We ran PET-MAD-S 1.6 calculations in UPET 0.3.1 for 9 crystals of two elements, and the table shows the resulting minimum optical phonon frequency, maximum zone-centre phonon frequency without LO shift and volume per atom.

| crystal | structure | min. optical phonon at Γ (cm⁻¹) | max. phonon at Γ, no LO shift (cm⁻¹) | volume per atom (Å³) |
|---|---|---|---|---|
| CsN3 | I4/mcm | −391.4 | 2450 | 34.91 |
| HgTe | P6_3mc | 15.0 | 138 | 35.58 |
| AuSb2 | Pa-3 | 39.8 | 152 | 25.70 |
| PtBi2 | Pa-3 | 41.5 | 138 | 25.82 |
| RbC8 | P6/mmm | 59.0 | 1104 | 13.36 |
| Cu3N | ReO3 type | 89.5 | 680 | 13.43 |
| CuS | P4_2/mmc | 133.8 | 371 | 17.66 |
| WMo2 | I4/mmm | 138.2 | 240 | 15.88 |
| Hf2Pd | antifluorite | 149.9 | 165 | 21.84 |

The minimum optical phonon frequency spans from −391.4 cm⁻¹ for CsN3 up to 149.9 cm⁻¹ for Hf2Pd. There is a general trend in the table for the minimum optical phonon frequency to be lower where the volume per atom is larger. One exception is Hf2Pd. Its volume per atom is larger than that of RbC8 (21.84 Å³ against 13.36 Å³), yet its minimum optical phonon frequency is higher (149.9 cm⁻¹ against 59.0 cm⁻¹). Although CsN3 and HgTe match closely in volume per atom, at 34.91 Å³ and 35.58 Å³, they differ clearly in minimum optical phonon frequency, at −391.4 cm⁻¹ and 15.0 cm⁻¹. A quick reminder about the table: imaginary phonon frequencies are listed as negative numbers, and any of them means the structure is not stable in this form.